Calculations with HISS+SOC in the unnamed plane-wave code were performed for 13 crystals of two elements, and the resulting density and volume per atom are collected in the table below.

\begin{tabular}{lrrr}
\hline
crystal & structure & density (g/cm³) & volume per atom (Å³) \\
\hline
BeO & wurtzite & 3.072 & 6.76 \\
AlRu & CsCl type & 8.174 & 13.01 \\
CdF2 & fluorite & 6.391 & 13.03 \\
CaF2 & fluorite & 3.206 & 13.48 \\
TaAl3 & I4/mmm & 6.999 & 15.53 \\
CdO & wurtzite & 6.668 & 15.99 \\
Ta3Ir & Pm-3n & 18.162 & 16.80 \\
TiS2 & Pca2\_1 & 3.643 & 17.02 \\
Ta3Pt & Pm-3n & 17.935 & 17.08 \\
NbAs & I4\_1md & 8.156 & 17.08 \\
Ta3Pd & Pm-3n & 15.741 & 17.12 \\
SnS2 & Pbcn & 4.683 & 21.61 \\
GeSe2 & I-42d & 4.591 & 27.80 \\
\hline
\end{tabular}

The values of the density and of the volume per atom show no evident relation to each other in this table. The density follows from two quantities, the mean atomic mass and the volume per atom. Their quotient, taken with u and Å³ and multiplied by 1.6605, is the density in g/cm³. Taken together, the 4 crystals that contain tantalum give a mean density of 14.709 g/cm³, the remaining ones a mean of 5.398 g/cm³.